The 18 point defects in crystals that contain titanium below are listed with their change in volume per atom and distance to the site's neighbours, computed by MACE-MPA-0 in MACE.

```
crystal     crystal structure                                                             defect  change in volume (%)  mean distance to neighbours (Å)
PbTiO3                   P4mm                                                            5.56% N                 -1.31                            1.758
TiSi3O8                  P2/m                                                            12.5% N                  2.01                            1.822
SrTiO3                 P4/mmm                     16.7% N, +1% biaxial strain in the (001) plane                  1.81                            1.956
Ti3Cr2N5                 R-3m                                                              20% C                  0.69                            2.106
Ti7CN6                   R-3m                                                            5.56% O                  0.45                            2.228
TiSiC2                    R3m                                                            12.5% P                  6.00                            2.241
Ti3WC4                   R-3m                                          P-doped, cell of 32 atoms                  2.68                            2.337
TiB                      Pnma                                                             25% Hf                  6.34                            2.467
Ti3NbSi8                 Amm2                                                           3.12% As                  0.42                            2.633
TiSi2                    Fddd  As-doped, +1% biaxial strain in the (001) plane, cell of 36 atoms                  0.22                            2.727
TiVSi2                   Pmmm                                                            12.5% W                  1.29                            2.744
HfTiSi3Ge                  C2                                                           16.7% Sb                  1.11                            2.816
TiAl                  WC type                                          W-doped, cell of 36 atoms                 -0.46                            2.827
ZrTiSi2Ge2                 P2                                                           16.7% Hf                  0.92                            2.836
KLaTi2O6                 Pmm2                                         Na-doped, cell of 40 atoms                 -1.27                            2.845
Ti2GaPt2Sb              I-42d                                         Sc-doped, cell of 24 atoms                  1.17                            2.926
Ti2CuAu                  P4mm                                                           6.25% Zr                  1.27                            2.958
ZrTiSn2                Pmn2_1                                         Pb-doped, cell of 32 atoms                  0.52                            3.059
```

- The distance to the site's neighbours is largest for Pb-doped ZrTiSn2 and smallest for PbTiO3 with 5.56% N, at 3.059 Å and 1.758 Å respectively.
- Within this set, the distance to the site's neighbours gives no useful indication of the change in volume per atom.
- Ti7CN6 with 5.56% O (distance to the site's neighbours 2.228 Å) and TiSiC2 with 12.5% P (distance to the site's neighbours 2.241 Å) are nearly equal in distance to the site's neighbours but not in change in volume per atom, which is 0.45 % for Ti7CN6 with 5.56% O and 6.00 % for TiSiC2 with 12.5% P.